For 9 crystals of space group P6_3mc I ran PET-OMat-S calculations in UPET. The table gives the resulting Poisson's ratio, density and longitudinal speed of sound. The mean atomic mass is not computed. I derived it from the formula.

```
crystal,mean atomic mass (u),Poisson's ratio,density (g/cm³),longitudinal speed of sound (km/s)
TaNiGe,104.09,0.2943,11.8,5.0
TiRuWC,86.20,0.3113,11.1,5.9
WSiC2,58.99,0.3320,8.4,6.3
SiPb3,162.42,0.4229,7.3,2.2
HgZnTe2,130.29,0.3151,6.5,3.0
GeSn2C,80.52,0.2978,5.9,4.1
NbCrAlC,45.97,0.2239,5.8,7.1
NbGaC2,46.66,0.3325,5.7,6.2
TiGeC2,36.13,0.3081,4.7,7.3
```

TiGeC2 has the highest longitudinal speed of sound in the table, 7.3 km/s. SiPb3 has the lowest, 2.2 km/s. Where the longitudinal speed of sound is higher, the mean atomic mass is mostly lower. Compare TaNiGe and GeSn2C. The longitudinal speed of sound of TaNiGe is higher (5.0 km/s against 4.1 km/s), but its mean atomic mass, 104.09 u, is higher than that of GeSn2C, 80.52 u. 6 crystals contain carbon. Their longitudinal speed of sound averages 6.2 km/s, against 3.4 km/s for the remaining ones.